**Crystals of two elements compared by bulk modulus, transverse speed of sound and elastic constant C33**

Calculated values of bulk modulus, transverse speed of sound and elastic constant C33 are tabulated for 12 crystals of two elements. The method is PET-MAD-S 1.6 and the program UPET 0.3.1.

| crystal | structure | bulk modulus (GPa) | transverse speed of sound (km/s) | C33 (GPa) |
|---|---|---|---|---|
| AlMo3 | P4/mmm | 194 | 2.7 | 260.6 |
| MgS | wurtzite | 58 | 3.1 | 85.0 |
| ZrAg5 | P4/mmm | 90 | 1.8 | 116.0 |
| HgTe | wurtzite | 39 | 1.3 | 73.2 |
| Si7Pb | I-42m | 76 | 3.5 | 118.8 |
| NbP | WC type | 169 | 4.2 | 345.3 |
| Mg3P2 | P-3m1 | 66 | 3.9 | 110.0 |
| TaNb6 | I4/mmm | 110 | 1.1 | 140.7 |
| Al3Cd | P-6m2 | 76 | 2.1 | 98.3 |
| AlAs | NiAs type | 90 | 2.5 | 162.4 |
| NbPb2 | P6_222 | 92 | 2.0 | 183.9 |
| NbMo2 | I4/mmm | 167 | 2.9 | 293.4 |

Where the elastic constant C33 is higher, the bulk modulus is mostly higher too. Compare Si7Pb with ZrAg5: the elastic constant C33 is 118.8 GPa and 116.0 GPa respectively, so Si7Pb has the higher elastic constant C33, yet its bulk modulus is lower (76 GPa against 90 GPa).